Using Quantum ESPRESSO at the PBEsol level, we calculated the heat capacity at 300 K, transverse speed of sound and density of 6 crystals that contain sulfur. The results are tabulated below.

```
crystal	structure	isobaric heat capacity at 300 K (J/(K·mol of atoms))	transverse speed of sound (km/s)	density (g/cm³)
PbS	rock salt	25.2	2.043	7.726
ZnCdSeS	R3m	23.6	2.071	5.115
MgHgS2	P-4m2	22.7	1.809	5.022
Mg2HgS3	P3m1	22.5	2.027	4.072
La2SO2	P-3m1	22.3	3.010	5.926
BeS	zinc blende	18.1	5.242	2.408
```

- There is a broad tendency for a higher heat capacity at 300 K to go with a higher density.
- For MgHgS2 and La2SO2 the pattern is reversed: MgHgS2 has the higher heat capacity at 300 K (22.7 J/(K·mol of atoms) vs 22.3 J/(K·mol of atoms)) but the lower density (5.022 g/cm³ vs 5.926 g/cm³).
- At 7.726 g/cm³, the density of PbS is the highest in the set. At the other end, BeS has a density of 2.408 g/cm³.